### Volume per atom, formation energy and density of crystals of space group P4_2/mnm that contain cobalt, calculated values

For 8 crystals of space group P4_2/mnm that contain cobalt, we calculated the volume per atom, formation energy and density with PBEsol, using VASP 6.6.1. The results are given below. Unlike the other columns, the mean atomic mass is derived from the formula rather than calculated.

```
crystal,volume per atom (Å³),mean atomic mass (u),formation energy (eV/atom),density (g/cm³)
Tl3Co,22.43,168,0.2397,12.441
Ga3Co,15.10,67,-0.3063,7.369
Nb2CoO6,11.18,38,-2.3059,5.624
LuCo4P2,11.85,68,-0.8529,9.461
In3Co,20.06,101,-0.0685,8.346
Ta2CoO6,11.30,57,-2.4278,8.438
CoSb2O6,11.31,44,-1.3684,6.499
CoP2O6,8.12,24,-1.5788,4.926
```

A higher mean atomic mass is, in most cases, accompanied by a larger volume per atom. The trend does not hold for LuCo4P2 and Ga3Co. Although the mean atomic mass of LuCo4P2 is higher (68 u compared with 67 u), its volume per atom is smaller, at 11.85 Å³ against 15.10 Å³. The largest volume per atom in the set belongs to Tl3Co, at 22.43 Å³, while CoP2O6 has the smallest volume per atom, at 8.12 Å³.